Here are 19 crystals of space group R-3m, each with its longitudinal speed of sound and bulk modulus as calculated using PET-OMat-S in UPET.

```
crystal     longitudinal speed of sound (km/s)  bulk modulus (GPa)
Ta2CrC2                                    5.7               227.0
ScAlN2                                     9.9               216.2
Ni3Pd                                      5.5               189.9
Al4CoNiRu2                                 6.8               184.8
Zr3Sn3N8                                   6.7               171.7
Fe2Co3NiO8                                 7.0               170.0
Fe6CoPt                                    5.2               167.2
Co4RuSi10                                  6.9               162.2
HfCo3                                      4.4               156.5
NiPtSi4                                    4.9               136.4
LaMg2Pd9                                   4.2               118.2
Ce2AsN                                     4.7                96.7
Th2Sn3Bi3                                  2.9                61.3
Lu2BiSb                                    3.1                55.5
Ge8Te4SeS3                                 3.9                43.9
LuTlSe2                                    3.0                41.1
Pb8Te4SeS3                                 3.0                40.8
Pb2TeS                                     3.0                40.4
K4CdP2                                     3.5                16.0
```

Of all the crystals here, Ta2CrC2 has the highest bulk modulus, at 227.0 GPa, and K4CdP2 the lowest bulk modulus, at 16.0 GPa. On the whole, crystals with a higher bulk modulus also have a higher longitudinal speed of sound, though the rule is not strict. The comparison of Th2Sn3Bi3 with K4CdP2 goes against the trend. With 61.3 GPa to 16.0 GPa, Th2Sn3Bi3 has the higher bulk modulus, but with 2.9 km/s to 3.5 km/s, its longitudinal speed of sound is the lower of the two. Averaged over the 3 crystals that contain sulfur, the bulk modulus is 41.7 GPa. For the others, it is 135.7 GPa.